Crystals that contain tin compared by elastic constant C44, maximum zone-centre phonon frequency without LO shift and volume per atom

Calculations with PET-MAD-S 1.6 in UPET give the elastic constant C44, maximum zone-centre phonon frequency without LO shift and volume per atom of 13 crystals that contain tin, collected in the table below. The column for mean atomic mass is the exception here: it is read off the formula, not computed.

| crystal | C44 (GPa) | max. phonon at Γ, no LO shift (cm⁻¹) | mean atomic mass (u) | volume per atom (Å³) |
|---|---|---|---|---|
| Mg4SnN4 (P-43m) | 90.14 | 627.4 | 30.2 | 13.0 |
| BaSnO3 (cubic perovskite) | 101.92 | 608.4 | 60.8 | 14.1 |
| Ba3ZrSn2O9 (P-3m1) | 106.48 | 776.7 | 59.0 | 14.4 |
| CuAg2Sn (Heusler) | 36.47 | 140.6 | 99.5 | 17.5 |
| InCu2Au2Sn (I4mm) | 22.75 | 174.3 | 125.8 | 17.9 |
| GeSn5C4 (R3m) | 44.27 | 626.9 | 71.4 | 18.1 |
| Sn5C3 (P-43m) | 51.08 | 501.6 | 78.7 | 20.2 |
| Si3Ge2Sn5 (R3m) | 24.43 | 443.0 | 82.3 | 28.0 |
| MgCu2SnTe4 (I-4) | 25.40 | 257.2 | 97.6 | 30.0 |
| SnPbAs2 (P-6m2) | 18.62 | 169.5 | 118.9 | 30.3 |
| Ge4SnPb3 (P3m1) | 17.06 | 242.2 | 128.9 | 31.4 |
| Ge3SnPb4 (R3m) | 14.16 | 205.8 | 145.7 | 33.7 |
| CdSnBiSb (R3m) | 9.11 | 184.2 | 140.5 | 36.7 |

By and large, the higher the elastic constant C44, the lower the mean atomic mass. Not every pair fits. With an elastic constant C44 of 36.47 GPa, CuAg2Sn is ahead of Si3Ge2Sn5 at 24.43 GPa, but its mean atomic mass of 99.5 u is higher than the 82.3 u of Si3Ge2Sn5. The 3 crystals that contain lead have a mean elastic constant C44 of 16.61 GPa, the others one of 51.20 GPa. Ba3ZrSn2O9 tops the list for elastic constant C44 with 106.48 GPa, while CdSnBiSb comes last with 9.11 GPa.